UPET calculations at the PET-OMat-S level gave the elastic constant C13, Debye temperature and volume per atom of 15 crystals of space group P4mm that contain ruthenium shown in the table.

| crystal | C13 (GPa) | elastic Debye temperature (K) | volume per atom (Å³) |
|---|---|---|---|
| Ru4BiP | 131 | 242.74 | 16.33 |
| HfTiRu3 | 142 | 319.96 | 15.73 |
| Ru4SbP | 144 | 326.71 | 15.53 |
| TiNbCoRu | 153 | 398.54 | 14.69 |
| NbCuRhRu | 148 | 360.74 | 14.59 |
| CuAgIrRu | 131 | 342.50 | 14.56 |
| Ru4AsP | 165 | 391.29 | 14.34 |
| TaAlNiRu | 179 | 324.93 | 14.23 |
| CuPtIrRu | 170 | 368.37 | 14.02 |
| TiCoRuW | 192 | 367.55 | 14.02 |
| Al3PtRhRu | 121 | 429.54 | 13.86 |
| TiVMnRu | 117 | 493.52 | 13.28 |
| TiTaCo3Ru3 | 193 | 407.73 | 13.19 |
| TiCoCuRu | 131 | 408.82 | 13.00 |
| Al2Ni2PtRu | 178 | 363.11 | 12.93 |

The elastic constant C13 is highest for TiTaCo3Ru3 (193 GPa) and lowest for TiVMnRu (117 GPa). The values show no clear connection between elastic constant C13 and volume per atom. In the series Ru4AsP 165 GPa, Ru4SbP 144 GPa, Ru4BiP 131 GPa, one element is replaced by the next one down its group, and the elastic constant C13 decreases at every step.